# Crystals of three elements compared by net spin moments per atom

This table gives calculated net spin moments per atom of 16 crystals of three elements. The calculations were done with r2SCAN in VASP. The mean atomic masses were not computed but derived from the formulas.

| crystal | structure | net moment per atom (μB) | mean atomic mass (u) |
|---|---|---|---|
| CsTiF3 | cubic perovskite | 0.40 | 47.55 |
| MnFePd6 | P4/mmm | 1.18 | 93.66 |
| Nb3VO8 | Cmmm | 0.33 | 38.14 |
| Eu4As2O | I4/mmm | 4.00 | 110.53 |
| CuCrO2 | C2/m | 0.00 | 36.88 |
| Zr3V2N5 | Immm | 0.45 | 44.56 |
| LaCrO3 | cubic perovskite | 0.60 | 47.78 |
| CaRuO3 | I4/mcm | 0.40 | 37.83 |
| MnCdSe2 | Cm | 0.00 | 81.32 |
| K3MoBr6 | Fm-3m | 0.30 | 69.27 |
| MnZn4Se5 | R3m | 0.50 | 71.13 |
| TaCo2Sn | Heusler | 0.76 | 104.38 |
| TmNiBi | half-Heusler | 0.61 | 145.53 |
| Mn2CoGe | F-43m | 2.24 | 60.36 |
| Cr2FeO4 | spinel | 0.29 | 31.98 |
| HfMnSi | Cmcm | 0.71 | 87.17 |

Most crystals with a higher mean atomic mass also have a larger net spin moment per atom, with some exceptions. MnCdSe2 and Zr3V2N5 go against this. MnCdSe2 has the higher mean atomic mass (81.32 u against 44.56 u), yet its net spin moment per atom, 0.00 μB, is smaller than that of Zr3V2N5, 0.45 μB.